For 9 crystals of space group R-3m, the minimum optical phonon frequency and Debye temperature were calculated with MACE-MPA-0+D3(BJ) in MACE 0.3.16. The values are given below.

| crystal | min. optical phonon at Γ (cm⁻¹) | elastic Debye temperature (K) |
|---|---|---|
| Sc4AlN5 | 133.99 | 918 |
| Si5PbN8 | 133.84 | 864 |
| Sc4GaN5 | 101.60 | 813 |
| Y3Sc4N7 | 84.52 | 765 |
| YSc2In2N5 | 74.61 | 584 |
| Zr4BiSb3O14 | -240.26 | 469 |
| TaAgN2 | -73.53 | 368 |
| NaLaTe2 | 88.84 | 192 |
| CsLaTe2 | 50.93 | 164 |

The minimum optical phonon frequency and the Debye temperature tend to increase together. NaLaTe2 and YSc2In2N5 run against this. NaLaTe2 has the higher minimum optical phonon frequency (88.84 cm⁻¹ against 74.61 cm⁻¹), but its Debye temperature, 192 K, is lower than the 584 K of YSc2In2N5. CsLaTe2 and Zr4BiSb3O14 likewise depart from the tendency. The minimum optical phonon frequency of CsLaTe2 is higher (50.93 cm⁻¹ against -240.26 cm⁻¹), but its Debye temperature, at 164 K, is lower than the 469 K of Zr4BiSb3O14. Imaginary phonon frequencies are recorded in the table with a negative sign. Any such entry shows that the structure is not stable in this form.